The following table gives 10 crystals of space group Pm that contain silicon together with their density and formation energy, as obtained from PBEsol calculations run in the unnamed code. The mean atomic mass was not obtained from the calculations but simply worked out from each formula.

| crystal | density (g/cm³) | formation energy (eV/atom) | mean atomic mass (u) |
|---|---|---|---|
| HfTiSiGeO8 | 6.3 | -2.709 | 37.9 |
| Zr3Hf4IrSi8 | 8.9 | -0.826 | 87.8 |
| PdIr3Si3Ge | 12.0 | -0.644 | 105.0 |
| Pd4Ir4Si5Ge3 | 10.9 | -0.615 | 97.1 |
| Ni6PtRuSi8 | 7.3 | -0.607 | 54.6 |
| Ni6PdPtSi8 | 7.3 | -0.599 | 54.9 |
| Ni2PtRuSi2Ge2 | 9.3 | -0.490 | 76.9 |
| V3Mn3Si2 | 6.8 | -0.478 | 46.7 |
| Si7GeC8 | 3.6 | -0.188 | 22.8 |
| SiSn5N8 | 5.7 | 0.050 | 52.4 |

The density ranges from 3.6 g/cm³ for Si7GeC8 up to 12.0 g/cm³ for PdIr3Si3Ge. A higher mean atomic mass and a higher density tend to go together in these crystals, even if not every crystal fits the pattern.

One exception is worth pointing out: Zr3Hf4IrSi8 has a higher mean atomic mass than Ni2PtRuSi2Ge2 (87.8 u against 76.9 u), but its density is lower, 8.9 g/cm³ compared with 9.3 g/cm³. The lower density of Zr3Hf4IrSi8 compared with Ni2PtRuSi2Ge2 comes from the larger space its atoms occupy, 16.47 Å³ per atom against 13.77 Å³. This is enough to overcome the heavier atoms of Zr3Hf4IrSi8, because density is simply mass per atom divided by volume per atom. Taking the mean density of the 3 crystals that contain iridium gives 10.6 g/cm³, and the same mean for all the others gives 6.6 g/cm³.

Not every crystal in this list is necessarily one that can be made. Calculations of this kind cannot settle that question, and some of the crystals exist only on paper.